## Worked example: change in volume per atom, distance to the site's neighbours and substitution energy of indium-doped crystals

We start from a table of 13 indium-doped crystals. The columns give the change in volume per atom, distance to the site's neighbours and substitution energy, which were obtained from PET-OMat-S+D3(BJ) calculations run in UPET.

| crystal | crystal structure | defect | change in volume (%) | mean distance to neighbours (Å) | substitution energy (eV) |
|---|---|---|---|---|---|
| Ga2SeS | P-6m2 | In-doped, cell of 32 atoms | 1.3 | 2.60 | 0.40 |
| Zn2Hg2SeS3 | P3m1 | In-doped, cell of 48 atoms | 1.1 | 2.56 | 0.42 |
| Zn6SeS5 | P3m1 | In-doped, cell of 36 atoms | 1.6 | 2.53 | 1.19 |
| CdSe | zinc blende | In-doped, cell of 32 atoms | 0.5 | 2.63 | 0.28 |
| MgZnGeSnO6 | R3 | In-doped, cell of 40 atoms | 1.8 | 2.18 | 3.42 |
| Mg5Zn2O7 | C2/m | In-doped, cell of 42 atoms | 2.7 | 2.21 | 2.01 |
| Ge3N4 | Fd-3m | In-doped, cell of 28 atoms | 3.7 | 2.07 | 1.77 |
| ZrO2 | P4_2/nmc | In-doped, cell of 24 atoms | 1.4 | 2.14 | 7.84 |
| Si3Ge3N8 | R3 | In-doped, cell of 28 atoms | 4.7 | 2.10 | 3.89 |
| AlGa3O6 | R3 | In-doped, cell of 40 atoms | 3.1 | 2.14 | 4.28 |
| ZnTe | wurtzite | In-doped, +0.8% biaxial strain in the (0001) plane, cell of 36 atoms | 0.7 | 2.82 | 0.61 |
| MoSnS4 | P-6m2 | In-doped, cell of 24 atoms | -0.6 | 2.57 | 0.18 |
| MgZnO2 | P2 | In-doped, cell of 32 atoms | 3.9 | 2.21 | 1.79 |

The distance to the site's neighbours ranges from 2.07 Å for In-doped Ge3N4 up to 2.82 Å for In-doped ZnTe. Now compare change in volume per atom with distance to the site's neighbours. On the whole, the crystals with a larger change in volume per atom are the ones whose distance to the site's neighbours is smaller. A departure from this is found for In-doped Mg5Zn2O7 and In-doped ZrO2. Although the change in volume per atom of In-doped Mg5Zn2O7 is larger (2.7 % versus 1.4 %), its distance to the site's neighbours is larger (2.21 Å versus 2.14 Å). The 3 crystals that contain germanium have a mean distance to the site's neighbours of 2.12 Å. For the others, the mean is 2.44 Å.